## Computed formation energy, density, band gap and mean nearest-neighbour distance in crystals of space group C2/m

This table gives calculated values of the formation energy, density, band gap and mean nearest-neighbour distance for 10 crystals of space group C2/m. The calculations used PBE+D3(BJ) as implemented in the unnamed code.

\begin{tabular}{lrrrr}
\hline
crystal & formation energy (eV/atom) & density (g/cm³) & band gap (eV) & mean nearest-neighbour distance (Å) \\
\hline
NiPS3 & -0.3440 & 3.477 & 0.00 & 2.12 \\
As2Se2S & -0.1429 & 5.115 & 0.57 & 2.50 \\
HfWSi2O8 & -2.5208 & 6.147 & 0.00 & 1.77 \\
V2O5 & -2.0851 & 3.642 & 1.39 & 1.80 \\
GaSbTe3 & -0.0929 & 6.613 & 0.00 & 2.81 \\
LuCl3 & -2.3663 & 4.059 & 4.76 & 2.59 \\
Ti3Br4Cl2F6 & -2.3669 & 2.972 & 0.72 & 2.11 \\
Sb7Br3 & -0.0596 & 6.036 & 0.00 & 2.96 \\
Ga4GeTe8 & -0.0744 & 5.248 & 0.00 & 2.64 \\
Ga4GeS8 & -0.5743 & 3.740 & 0.53 & 2.31 \\
\hline
\end{tabular}

As a rule, the crystals with the larger mean nearest-neighbour distance are also those whose formation energy is higher. LuCl3 and NiPS3 go against this tendency. The mean nearest-neighbour distance of LuCl3 is larger (2.59 Å against 2.12 Å), while its formation energy is lower: -2.3663 eV/atom against -0.3440 eV/atom. Although their mean nearest-neighbour distance is almost identical, at 2.12 Å for NiPS3 and 2.11 Å for Ti3Br4Cl2F6, the two differ clearly in formation energy, with -0.3440 eV/atom and -2.3669 eV/atom. Of the crystals in the table, Sb7Br3 has the largest mean nearest-neighbour distance at 2.96 Å, and HfWSi2O8 has the smallest, at 1.77 Å.